### Point defects in crystals that contain antimony: maximum shift of a host atom and defect formation energy

For this exercise I calculated the maximum shift of a host atom and defect formation energy of 13 point defects in crystals that contain antimony with MACE-MPA-0, running MACE, and collected the results in the table below.

\begin{tabular}{lrrrr}
\hline
crystal & crystal structure & defect & max. shift of a host atom (Å) & defect formation energy (eV) \\
\hline
Ta3Mn3Sb2 & Pmm2 & Ta-on-Sb antisite (site 1 of 2), cell of 32 atoms & 0.19 & 0.1 \\
GaBSb2 & R3m & Ga vacancy, cell of 27 atoms & 0.46 & 0.3 \\
AlIn5Sb4N2 & Pm & Cu interstitial, cell of 25 atoms & 0.27 & 0.5 \\
CdCuSb & half-Heusler & Cu-on-Cd antisite, cell of 24 atoms & 0.10 & 0.5 \\
BiSb3Te6 & – & Sb-on-Te antisite (site 2 of 6), sheet, cell of 20 atoms & 0.09 & 0.6 \\
Mg3Sb2 & P-3m1 & Mg vacancy (6-fold site), cell of 29 atoms & 0.12 & 0.7 \\
Ga2InSb2As & P3m1 & As-on-In antisite, cell of 24 atoms & 0.08 & 0.8 \\
Al3Ga3SbAs5 & Cm & H interstitial, cell of 25 atoms & 0.54 & 1.1 \\
PdPtBiSb & P3m1 & Pt-on-Bi antisite, cell of 36 atoms & 0.25 & 1.3 \\
AlIn2Sb3 & P3m1 & Al interstitial, cell of 25 atoms & 0.19 & 1.4 \\
GaBSbAs & R3m & Ga interstitial, cell of 29 atoms & 2.48 & 1.5 \\
Al2SbAs & P-4m2 & Sb vacancy, cell of 31 atoms & 0.62 & 2.5 \\
LuScNi2Sb2 & R3m & Lu vacancy, cell of 23 atoms & 0.08 & 3.4 \\
\hline
\end{tabular}

Among these crystals, knowing the defect formation energy tells me little about the maximum shift of a host atom. Averaged over the 4 crystals that contain arsenic, the maximum shift of a host atom is 0.93 Å, against 0.19 Å for the rest.

For the defect energies, the defects are neutral and any atom added or removed is exchanged with its pure element.